**Band gaps for a set of crystals of space group Amm2 that contain oxygen**

The band gaps given here for 7 crystals of space group Amm2 that contain oxygen are calculated values, obtained with PBE in SIESTA. Unlike the other columns, the mean atomic mass is derived directly from the formula rather than calculated.

```
crystal    band gap (eV)  mean atomic mass (u)
HfWO5               0.00                  63.2
ZrMn2WO8            0.00                  42.7
CoAgO4              0.00                  38.5
NbVTl6O8            1.91                  93.6
Ca2ScTaO6           2.66                  40.2
GeSiO3              2.73                  29.7
Zr3HfO8             4.05                  48.3
```

No clear relation between the band gap and the mean atomic mass is apparent in this table.

Measured band gaps are usually larger than those calculated with PBE.